The table lists the band gap and mean nearest-neighbour distance of 14 crystals of space group Pmma that contain oxygen, calculated with PBEsol in VASP 6.6.1. Only the chemical formula is needed for the mean atomic mass, so it is not a result of the calculations.

```
crystal    mean atomic mass (u)  band gap (eV)  mean nearest-neighbour distance (Å)
SiGeO4                    27.45           4.02                               1.6449
SnSiO4                    35.13           2.32                               1.7101
NbVO4                     34.64           0.00                               1.8589
TiTaO4                    48.80           0.00                               1.8794
TiGeO4                    30.75           2.09                               1.9005
IrMoO5                    52.60           0.00                               1.9065
GeSnO4                    42.56           1.26                               1.9298
ZnCdGeO4                  44.92           0.70                               1.9510
Sr2SiGeO6                 37.19           1.04                               1.9959
LaTiNO2                   46.56           0.72                               2.0690
BaSrRu2O6                 52.31           0.00                               2.1000
InAg3O2                   78.40           0.00                               2.1037
BaSrTi2O6                 41.67           1.75                               2.1216
Sr6GeSnO2                 74.91           0.00                               2.6941
```

The band gap and the mean atomic mass tend to run in opposite directions: a larger band gap usually comes with a lower mean atomic mass. LaTiNO2 does not follow this tendency: its band gap is larger than that of NbVO4 (0.72 eV compared with 0.00 eV), yet its mean atomic mass is higher (46.56 u compared with 34.64 u). The 3 crystals that contain silicon have a mean band gap of 2.46 eV. For the others, the mean is 0.59 eV.